## Films that contain vanadium compared by work function, surface energy and mean nearest-neighbour distance

Using PBEsol in the unnamed code, we computed the work function, surface energy and mean nearest-neighbour distance of 10 films that contain vanadium. The table summarizes what came out.

| crystal | crystal structure | film | work function (eV) | surface energy (J/m²) | mean nearest-neighbour distance (Å) |
|---|---|---|---|---|---|
| ScVSn2(100) | Pmn2_1 | 6.4 Å | 3.772 | 0.9 | 2.6567 |
| VRu(110) | CsCl type | 16.8 Å | 4.745 | 2.6 | 2.5206 |
| VMo4Si2Ge(101) | I4/mcm | 4.3 Å | 4.484 | 2.3 | 2.4735 |
| VW3Si6Ge2(100) | C2/m | 3.9 Å | 4.643 | 2.2 | 2.4678 |
| VCo2WSi2(010) | Pmc2_1 | 13.6 Å | 4.473 | 3.2 | 2.3185 |
| Nb2V2CN3(100) | Imm2 | 7.2 Å | 4.109 | 3.1 | 2.0245 |
| HfVN2(11-20) | P-6m2 | 5.9 Å | 3.809 | 2.4 | 1.9880 |
| TiV2C2(11-20) | R-3m | 7.3 Å | 3.666 | 3.6 | 1.9576 |
| CaVO3(100) | Pnma | 5.3 Å | 2.805 | 1.1 | 1.9005 |
| VO2(101) | P4_2/mnm | 11.9 Å | 4.905 | 1.0 | 1.8017 |

No clear trend links mean nearest-neighbour distance to work function in this set of crystals.